Minimum direct gaps for crystals of space group P3m1

Calculations with HSE06@PBE in GPAW gave the minimum direct gaps shown here. The table contains 8 crystals of space group P3m1. Atomic positions and cells were relaxed beforehand with rev-vdW-DF2. No calculation was needed for the mean atomic mass. The formula determines it.

| crystal | minimum direct gap (eV) | mean atomic mass (u) |
|---|---|---|
| B2SeC | 4.297 | 28.15 |
| Zn2GeTe3 | 1.735 | 97.70 |
| Y2GeSb2Te7 | 0.840 | 115.60 |
| HgPbS2 | 1.738 | 117.98 |
| YGe2SbTe5 | 0.803 | 110.44 |
| CdPb2I6 | 2.797 | 143.13 |
| SnPbSeS | 1.068 | 109.24 |
| WMoTe2S2 | 1.863 | 99.85 |

B2SeC has the largest minimum direct gap, with 4.297 eV. YGe2SbTe5 has the smallest, with 0.803 eV. The mean atomic mass varies without a clear pattern when the crystals are compared by minimum direct gap.